The change in volume per atom, distance to the site's neighbours and substitution energy of 10 gallium-doped crystals that contain germanium were computed at the PBEsol level with GPAW 26.7.0. The table below collects the results.

| crystal | crystal structure | defect | change in volume (%) | mean distance to neighbours (Å) | substitution energy (eV) |
|---|---|---|---|---|---|
| Si3Ge2SnC2 | R3m | Ga-doped, cell of 32 atoms | −1.8 | 2.094 | −0.8 |
| Si4Ge3C | R3m | Ga-doped, +3% biaxial strain in the (111) plane, cell of 32 atoms | 0.5 | 2.148 | 0.2 |
| Si7Ge | Cm | Ga-doped, cell of 32 atoms | 0.1 | 2.396 | 0.5 |
| Si2Ge | Cm | Ga-doped, cell of 24 atoms | 0.7 | 2.407 | 0.5 |
| Ge4SnC | P3m1 | Ga-doped, cell of 24 atoms | −2.6 | 2.417 | −0.6 |
| SiGe3 | P-6m2 | Ga-doped, cell of 32 atoms | 0.5 | 2.426 | 0.1 |
| SiGe5 | C2/m | Ga-doped, cell of 24 atoms | 0.1 | 2.435 | 0.3 |
| Si2GeSn | P-4m2 | Ga-doped, +2% biaxial strain in the (001) plane, cell of 32 atoms | −0.8 | 2.436 | 0.1 |
| GeSn | wurtzite | Ga-doped, cell of 36 atoms | −1.3 | 2.486 | 0.0 |
| Ba2Ge | Pnma | Ga-doped, cell of 24 atoms | 0.2 | 3.560 | 1.0 |

A larger change in volume per atom generally went together with a higher substitution energy. Ga-doped SiGe3 was an exception when compared with Ga-doped Si7Ge. Its change in volume per atom was larger, 0.5 % against 0.1 %, and yet its substitution energy was lower, 0.1 eV against 0.5 eV. Of all entries, the substitution energy of Ga-doped Ba2Ge was highest (1.0 eV), and that of Ga-doped Si3Ge2SnC2 was lowest (−0.8 eV). Of the entries, 4 contain tin. Their mean substitution energy was −0.3 eV, compared with 0.4 eV for the others.

The pure elements served as the reservoir for exchanged atoms, and the defects were neutral.